# Table of defect formation energy and density of states near the Fermi level for niobium vacancies

Listed here are the defect formation energy and density of states near the Fermi level of 16 niobium vacancies, each value calculated with PBE+D3(BJ) in GPAW.

```
crystal     crystal structure                                                                                 defect  defect formation energy (eV)  DOS within 0.4 eV of the Fermi level (states/eV per atom)
NbMoS4                  P-3m1                                                           Nb vacancy, cell of 35 atoms                           6.1                                                      0.347
TaNbSeS3                 P3m1                                                           Nb vacancy, cell of 23 atoms                           5.9                                                      0.614
NbMoSe2S2               P-6m2                                                           Nb vacancy, cell of 23 atoms                           5.9                                                      0.383
TaNbSe2S2               P-6m2                                                           Nb vacancy, cell of 23 atoms                           5.9                                                      0.632
Nb2TeS3                  P3m1                                             Nb vacancy (6-fold site), cell of 23 atoms                           5.9                                                      0.730
NbVS4                   P-6m2                                                           Nb vacancy, cell of 23 atoms                           5.8                                                      0.562
NbWS4                   P-6m2                                                           Nb vacancy, cell of 23 atoms                           5.8                                                      0.279
NbWSe4                   Pmmn                                                           Nb vacancy, cell of 23 atoms                           5.1                                                      0.571
TaNb3S8                  P2/m                                             Nb vacancy (site 3 of 3), cell of 23 atoms                           5.0                                                      0.465
NbWSe2S2                 P3m1                                                           Nb vacancy, cell of 23 atoms                           4.7                                                      0.260
Nb2W2Se5S3               P3m1                                            Nb vacancy (next to 6 Se), cell of 35 atoms                           4.4                                                      0.345
NbVSe4                  P-6m2                                                           Nb vacancy, cell of 23 atoms                           4.4                                                      0.534
NbS2                CdI2 type                   Nb vacancy, +1% biaxial strain in the (0001) plane, cell of 26 atoms                           4.3                                                      0.390
NbPtSe3S                 P3m1                                                           Nb vacancy, cell of 23 atoms                           3.6                                                      0.365
NbAs2                  I4/mmm                                                           Nb vacancy, cell of 26 atoms                           2.6                                                      0.445
NbPBr                   P-6m2  Nb vacancy (next to 6 P), −0.75% biaxial strain in the (0001) plane, cell of 23 atoms                           2.2                                                      0.540
```

The defect formation energy of the Nb vacancy in NbMoS4, 6.1 eV, is the highest in the table, and that of the Nb vacancy in NbPBr, 2.2 eV, is the lowest. In these data the defect formation energy shows no clear dependence on the density of states near the Fermi level. The 12 crystals that contain sulfur have a mean defect formation energy of 5.3 eV, the others one of 3.6 eV.

All defects are treated as neutral. Their energies refer to exchange of atoms with the pure elements.